# Calculated minimum direct gap, volume per atom and formation energy for crystals that contain gallium

We calculated minimum direct gap, volume per atom and formation energy for 11 crystals that contain gallium with optB88-vdW, running CP2K 2026.2. The values follow. Mean atomic mass needs no calculation and is derived from the formula.

```
crystal           minimum direct gap (eV)  volume per atom (Å³)  mean atomic mass (u)  formation energy (eV/atom)
GaAlAs2 (I-42d)                     0.890                  23.8                  61.6                      -0.485
GaInSe2 (P-3m1)                     0.169                  28.4                  85.6                      -0.534
GaInSe2 (P6_3mc)                    0.155                  28.3                  85.6                      -0.539
AlGaIn2N4 (Pm)                      0.745                  13.6                  47.8                      -0.580
GaInAg2S4 (I-4)                     0.497                  23.9                  66.1                      -0.602
Ga2CdS4 (spinel)                    1.178                  21.0                  54.3                      -0.760
AlGa4N5 (I-4m2)                     1.847                  11.6                  37.6                      -0.788
GaAlN2 (R-3m)                       2.465                   9.1                  31.2                      -0.803
YGaN2 (R-3m)                        1.627                  12.3                  46.7                      -1.014
ScGaN2 (R-3m)                       2.640                  10.7                  35.7                      -1.180
Y3Sc2GaN6 (Cm)                      0.933                  13.3                  42.5                      -1.723
```

Volume per atom and mean atomic mass tend to rise together in this table. Y3Sc2GaN6 and YGaN2 go against this tendency. The volume per atom of Y3Sc2GaN6 is 13.3 Å³ and that of YGaN2 is 12.3 Å³, but the mean atomic mass of Y3Sc2GaN6, 42.5 u, is lower than that of YGaN2, 46.7 u. GaInSe2 (P-3m1) has the largest volume per atom in the table, 28.4 Å³. The smallest belongs to GaAlN2, with 9.1 Å³.